A table of maximum atomic spin moments for crystals of three elements

What follows is a table of 11 crystals of three elements together with their maximum atomic spin moments. The values are not measured but calculated, using PBEsol+U as implemented in VASP 6.6.1. Unlike the other columns, the mean atomic mass requires no calculation of this kind, since it is fixed by the formula alone.

| crystal | structure | mean atomic mass (u) | max. spin moment of an atom (μB) |
|---|---|---|---|
| MnCO3 | R-3c | 22.99 | 4.66 |
| MnCdTe2 | P-4m2 | 105.64 | 4.56 |
| LaFeO3 | cubic perovskite | 48.55 | 4.36 |
| AlFeO3 | R32 | 26.16 | 4.33 |
| BaMnO3 | P6_3/mmc | 48.05 | 3.05 |
| CaCoF4 | Cmmm | 29.17 | 2.79 |
| ZnCoF4 | Cmmm | 33.38 | 2.79 |
| CrPbO3 | cubic perovskite | 61.44 | 2.49 |
| Mg2NiO3 | Immm | 25.88 | 1.75 |
| CsNiCl3 | P6_3/mmc | 59.59 | 1.70 |
| Cu2SiO4 | I-42m | 31.31 | 0.73 |

Of the crystals listed, MnCO3 has the largest maximum atomic spin moment, 4.66 μB, and Cu2SiO4 the smallest, at 0.73 μB. As far as this set of crystals is concerned, the maximum atomic spin moment gives no clear indication of the mean atomic mass.